For 12 crystals of space group R3m, the table gives the mean nearest-neighbour distance, band gap and density as calculated with r2SCAN+rVV10 in the unnamed plane-wave code. Unlike the other columns, the mean atomic mass follows directly from the formula.

| crystal | mean nearest-neighbour distance (Å) | mean atomic mass (u) | band gap (eV) | density (g/cm³) |
|---|---|---|---|---|
| MgZnO2 | 1.964 | 30 | 2.0 | 4.304 |
| Ga2AsP | 2.377 | 61 | 1.5 | 4.788 |
| Ga3B2P5 | 2.133 | 39 | 0.8 | 3.854 |
| Ga3B2As5 | 2.231 | 61 | 0.3 | 5.328 |
| GeBiSbS4 | 2.671 | 76 | 0.3 | 5.268 |
| GeSb2Te4 | 2.964 | 118 | 0.3 | 6.290 |
| Si4Sn | 2.394 | 46 | 0.2 | 3.385 |
| CuGeAsTe | 2.427 | 85 | 0.0 | 5.808 |
| CoNiPdWSi8 | 2.347 | 53 | 0.0 | 6.197 |
| Ti3Co7Mo3 | 2.457 | 65 | 0.0 | 8.713 |
| Ti3Cu7Mo3 | 2.497 | 67 | 0.0 | 8.416 |
| Ga3B2Sb5 | 2.434 | 84 | 0.0 | 5.785 |

In the table, the largest mean nearest-neighbour distance belongs to GeSb2Te4 (2.964 Å) and the smallest mean nearest-neighbour distance to MgZnO2 (1.964 Å). Crystals with a larger mean nearest-neighbour distance tend to have a higher mean atomic mass. Against this tendency, Ti3Cu7Mo3 has a larger mean nearest-neighbour distance than CuGeAsTe (2.497 Å and 2.427 Å) and still a lower mean atomic mass (67 u and 85 u). The mean nearest-neighbour distance grows at each step along Ga3B2P5 2.133 Å, Ga3B2As5 2.231 Å, Ga3B2Sb5 2.434 Å, in which one element moves down its group.